Calculated band gap, effective hole mass and volume per atom for 16 crystals of space group C2 that contain tin follow. Method: PBEsol, program: GPAW 26.7.0. The mass column is derived from the formula alone.

```
crystal	band gap (eV)	mean atomic mass (u)	hole mass (mₑ)	volume per atom (Å³)
SiSnSe4	0.947	77	0.94	30.552
GeSnTe2S2	0.405	85	0.78	30.477
HfSnSe2S2	0.984	87	0.79	29.042
SiGeSn2Se4S4	1.563	65	0.66	26.721
SiSnSe2S2	1.589	61	0.62	26.320
ZnHgSnSe2S2	0.842	87	0.25	25.250
Si3Ge5Sn2	0.424	68	0.10	23.911
TiSnO4	2.356	38	1.36	23.567
Zn2Sn2AsP3	0.563	67	0.14	22.912
Si5Ge6Sn	0.402	58	0.12	22.449
Si6GeSnO16	3.927	26	3.21	15.116
Ge3Sn3N8	0.581	49	1.47	12.902
Si2GeSn3N8	1.058	43	1.45	12.304
ZnGe2SnO7	2.036	40	2.39	12.304
Si5SnC6	1.302	28	0.52	11.173
SnCO4	1.345	32	2.60	10.751
```

A higher mean atomic mass generally goes with a larger volume per atom, though not in every case. Ge3Sn3N8 and TiSnO4 break the pattern. Mean atomic mass: 49 u for Ge3Sn3N8, 38 u for TiSnO4. Volume per atom: 12.902 Å³ for Ge3Sn3N8, 23.567 Å³ for TiSnO4, so the volume per atom of Ge3Sn3N8 is smaller. The 5 crystals that contain selenium have a mean volume per atom of 27.577 Å³. The others average 17.988 Å³.